### Calculated lattice parameter a and refractive index of crystals of space group P-43m that contain selenium

The table lists the lattice parameter a and refractive index of 9 crystals of space group P-43m that contain selenium. All values were calculated with PBEsol in Quantum ESPRESSO 7.5.

| crystal | a (Å) | long-wavelength refractive index |
|---|---|---|
| TaCu3Se4 | 5.5818 | 2.758 |
| Be4Te3Se | 5.4913 | 2.704 |
| Zn4Se3S | 5.5545 | 2.667 |
| NbAg3Se4 | 6.0841 | 2.470 |
| Mg3PbSe4 | 6.1474 | 2.452 |
| Be4Se3S | 5.0558 | 2.440 |
| Na3CaBiSe4 | 6.5531 | 2.365 |
| Cs4SeS4 | 6.9035 | 2.100 |
| Na3CaYSe4 | 6.4721 | 2.094 |

Crystals with a larger lattice parameter a mostly have a lower refractive index. This is a trend, not a strict rule. TaCu3Se4 does not fit the trend when compared with Be4Se3S. It has the larger lattice parameter a of the two (5.5818 Å and 5.0558 Å). However, its refractive index is higher (2.758 and 2.440). Of all the crystals, Cs4SeS4 has the largest lattice parameter a (6.9035 Å). Be4Se3S has the smallest lattice parameter a (5.0558 Å).